Change in volume per atom and distance to the site's neighbours of point defects in crystals that contain bismuth, calculated values

For 7 point defects in crystals that contain bismuth, we calculated the change in volume per atom and distance to the site's neighbours with PET-MAD-S 1.6+D3(BJ), using UPET. The results are given below.

```
crystal,crystal structure,defect,change in volume (%),mean distance to neighbours (Å)
BiSb3Se6,R3m,16.7% Br,3.33,2.961
GaInBiAs,R3m,"Pb-doped, cell of 28 atoms",1.41,2.839
AgBiP2Se6,R-3,"Te-doped, cell of 40 atoms",0.98,2.438
BiSbTe3,R3m,14.3% Pb,0.00,3.206
BiSbTe2Se,R3m,14.3% As,-0.47,2.962
Bi2Sb2Se3S3,Pm,8.33% P,-0.50,2.656
BiI,C2/m,12.5% Te,-1.95,2.957
```

No systematic trend connects the distance to the site's neighbours with the change in volume per atom in the table. Although their distance to the site's neighbours is almost equal, at 2.961 Å for BiSb3Se6 with 16.7% Br and 2.957 Å for BiI with 12.5% Te, the two differ clearly in change in volume per atom: 3.33 % against -1.95 %.